The table gives the minimum optical phonon frequency, volume per atom and transverse speed of sound calculated for 8 crystals of space group C222. The calculations were performed with UPET 0.3.1 at the PET-MAD-S 1.6 level.

```
crystal   min. optical phonon at Γ (cm⁻¹)  volume per atom (Å³)  transverse speed of sound (km/s)
In3AsP2                             57.33                26.597                              2.35
Ta2MoSi6                           131.29                13.874                              4.17
TiTa2Si6                           128.25                14.100                              4.20
W2MoSi6                            150.29                13.270                              4.11
SiGeSn2                             41.23                22.598                              1.58
TiNb2Si6                           171.06                14.280                              5.13
Zr3HfO8                            110.14                14.300                              2.29
Ti2TaGe6                           100.82                15.802                              3.23
```

Of all entries, TiNb2Si6 shows the highest minimum optical phonon frequency (171.06 cm⁻¹) and SiGeSn2 the lowest (41.23 cm⁻¹). On the whole, crystals with a higher minimum optical phonon frequency are found to have a smaller volume per atom. This tendency does not hold for TiNb2Si6 and Ta2MoSi6. Although TiNb2Si6 has the higher minimum optical phonon frequency of the two (171.06 cm⁻¹ against 131.29 cm⁻¹), its volume per atom, 14.280 Å³, is larger than that of Ta2MoSi6, 13.874 Å³.